Calculations with PBE in Quantum ESPRESSO 7.5 give the work function, density of states near the Fermi level and surface energy listed below for 9 films with (100) faces.

```
crystal        crystal structure    film  work function (eV)  DOS within 0.2 eV of the Fermi level (states/eV per atom)  surface energy (J/m²)
La2CdCu2(100)               Cmmm   6.5 Å                 3.2                                                      1.123                  0.979
NbMoAs4(100)                C2/m   4.2 Å                 4.2                                                      1.050                  0.506
BaSi(100)                   Cmcm   7.6 Å                 3.1                                                      0.883                  0.787
RhIrO4(100)                 Cmmm   6.4 Å                 6.3                                                      0.867                  1.566
Ti2SiGe3(100)                 C2   4.3 Å                 4.4                                                      0.786                  1.175
TiWO4(100)                 I-4m2   5.9 Å                 4.4                                                      0.558                  1.174
CuAg2Sn(100)                Pmmn   4.7 Å                 4.4                                                      0.517                  0.640
NiPdSi2(100)              Pmn2_1  10.2 Å                 4.7                                                      0.394                  1.477
PtSi(100)                   Pnma  11.3 Å                 5.0                                                      0.288                  1.451
```

Crystals with a larger work function tend to have a lower density of states near the Fermi level. An exception is found in RhIrO4(100) and CuAg2Sn(100): although the work function of RhIrO4(100) is larger (6.3 eV against 4.4 eV), its density of states near the Fermi level is higher than that of CuAg2Sn(100) (0.867 states/eV per atom against 0.517 states/eV per atom). Of all crystals listed, La2CdCu2(100) has the highest density of states near the Fermi level (1.123 states/eV per atom), while PtSi(100) has the lowest (0.288 states/eV per atom).